## The outward shift of the neighbours, maximum gap near the Fermi level and maximum shift of a host atom of point defects in crystals that contain antimony

The following table summarises calculated outward shift of the neighbours, maximum gap near the Fermi level and maximum shift of a host atom for 11 point defects in crystals that contain antimony, obtained with rev-vdW-DF2 in VASP.

| crystal | crystal structure | defect | mean outward shift of neighbours (Å) | max. gap near the Fermi level (eV) | max. shift of a host atom (Å) |
|---|---|---|---|---|---|
| Sb4Te2Se3S | Cm | S-on-Se antisite (site 1 of 3), cell of 30 atoms | −0.036 | 0.48 | 0.05 |
| GeBiSb3Te7 | P3m1 | Sb-on-Te antisite (site 4 of 7), cell of 36 atoms | −0.079 | 0.21 | 0.09 |
| Sb2TeSe2 | R3m | Sb vacancy (next to 6 Se), cell of 34 atoms | 0.043 | 0.40 | 0.12 |
| Bi2Sb2Te3S3 | R3m | Te-on-S antisite (site 3 of 3), cell of 30 atoms | 0.117 | 0.31 | 0.13 |
| GeSb4Te7 | P-3m1 | Sb vacancy (site 1 of 2), cell of 35 atoms | −0.066 | 0.28 | 0.17 |
| GeSb2Se4 | – | Ge-on-Sb antisite (site 2 of 2), sheet, cell of 28 atoms | −0.041 | 0.35 | 0.17 |
| GeSb2Te4 | R3m | Ge-on-Sb antisite (site 1 of 2), cell of 28 atoms | −0.063 | 0.23 | 0.20 |
| Ge2SbAsTe5 | P3m1 | Te vacancy (next to 3 Ge and 3 Sb), cell of 35 atoms | −0.079 | 0.29 | 0.22 |
| Ge2Sb2Te5 | P-3m1 | Te vacancy (next to 3 Ge and 3 Sb), cell of 35 atoms | −0.068 | 0.32 | 0.22 |
| Bi3SbTe4S2 | R3m | Te vacancy (next to 6 Bi), cell of 29 atoms | −0.111 | 0.25 | 0.34 |
| GeSb2Te2Se2 | R3m | Sb vacancy (site 2 of 2), cell of 27 atoms | −0.029 | 0.47 | 0.50 |

In these crystals, a larger outward shift of the neighbours generally goes along with a larger maximum gap near the Fermi level. The trend does not hold for every pair. For the Te-on-S antisite in Bi2Sb2Te3S3 the outward shift of the neighbours is 0.117 Å, larger than the −0.036 Å of the S-on-Se antisite in Sb4Te2Se3S, but the maximum gap near the Fermi level of the Te-on-S antisite in Bi2Sb2Te3S3 is 0.31 eV, which is smaller than the 0.48 eV found for the S-on-Se antisite in Sb4Te2Se3S. For the 4 crystals that contain selenium, the maximum gap near the Fermi level averages 0.42 eV. The remaining entries average 0.27 eV.